## Calculated formation energy and band gap for crystals of space group P-43m that contain selenium

For 10 crystals of space group P-43m that contain selenium, the table gives the formation energy and band gap calculated with PBEsol in GPAW. Unlike the other columns, the mean atomic mass comes directly from the formula.

```
crystal,formation energy (eV/atom),band gap (eV),mean atomic mass (u)
Zn3BeSe4,-0.6883,1.9,65.1
Cu3AsSe4,-0.1237,0.0,72.7
Rb4ZrSe4,-1.2062,2.6,83.2
ZnBe3Se4,-0.7500,2.6,51.0
Mg4Se3S,-1.2609,2.6,45.8
Mg3Ag2Se4,-0.7633,0.7,67.2
Na7LiSe4,-1.0515,2.1,40.3
Cu4SeO,-0.0802,1.1,58.2
Cd4Se3S,-0.5797,0.6,89.8
Cu3Ag2Se4,0.0335,0.0,80.3
```

For ZnBe3Se4, formation energy is −0.7500 eV/atom and band gap is 2.6 eV. For Mg3Ag2Se4, formation energy is nearly the same at −0.7633 eV/atom, while band gap is clearly different at 0.7 eV. Where the formation energy is higher, the band gap tends to be smaller. One exception is Zn3BeSe4: its formation energy is higher than that of Mg3Ag2Se4 (−0.6883 eV/atom against −0.7633 eV/atom), yet its band gap is larger (1.9 eV against 0.7 eV). Averaged over the 3 crystals that contain copper, the band gap is 0.4 eV. For the rest it is 1.9 eV.

With PBEsol, calculated band gaps usually come out smaller than measured values.